Calculated longitudinal speed of sound, bulk modulus, volume per atom and shear modulus of crystals that contain indium

For each of 16 crystals that contain indium, the longitudinal speed of sound, bulk modulus, volume per atom and shear modulus were calculated with PBEsol using VASP 6.6.1 and are given in the table below.

| crystal | structure | longitudinal speed of sound (km/s) | bulk modulus (GPa) | volume per atom (Å³) | shear modulus (GPa) |
|---|---|---|---|---|---|
| In4GeBi2Te | I-42m | 3.067 | 38 | 35.0 | 16 |
| AlGa2InSb4 | Pm | 4.043 | 50 | 30.2 | 27 |
| In2CuAsTe2 | I-4m2 | 3.726 | 52 | 29.2 | 22 |
| In4GeP2Te | I-42m | 4.026 | 53 | 28.6 | 24 |
| AlIn5As5P | Pmm2 | 4.322 | 59 | 26.8 | 29 |
| KGaIn2 | F-43m | 2.473 | 30 | 25.7 | 2 |
| AlInAs2 | Pmn2_1 | 4.733 | 63 | 25.4 | 33 |
| La3InO | Pm-3m | 4.192 | 73 | 25.1 | 40 |
| Al2InAsP2 | I-4m2 | 5.847 | 75 | 22.8 | 39 |
| InTlPt | half-Heusler | 3.042 | 86 | 22.7 | 23 |
| InCuAu2 | P4/mmm | 3.479 | 138 | 16.6 | 26 |
| MgScInC2 | P-4m2 | 5.655 | 87 | 15.9 | 39 |
| YScIn2N4 | Cm | 6.821 | 180 | 12.7 | 105 |
| Y2Sc4InN7 | I4mm | 8.059 | 185 | 12.4 | 128 |
| Cr6InSi | Pm-3 | 6.935 | 214 | 12.3 | 117 |
| ScGa2InO6 | P3m1 | 6.692 | 179 | 11.6 | 56 |

The bulk modulus ranges from 30 GPa for KGaIn2 to 214 GPa for Cr6InSi. As a rule, the volume per atom is smaller for the crystals whose bulk modulus is higher. The tendency does not hold for In2CuAsTe2 and KGaIn2. Although In2CuAsTe2 has the higher bulk modulus, 52 GPa against 30 GPa, its volume per atom of 29.2 Å³ is larger than the 25.7 Å³ of KGaIn2. Y2Sc4InN7 also runs against the tendency. Its bulk modulus is higher than that of ScGa2InO6 (185 GPa against 179 GPa), yet its volume per atom is larger than that of ScGa2InO6 (12.4 Å³ against 11.6 Å³).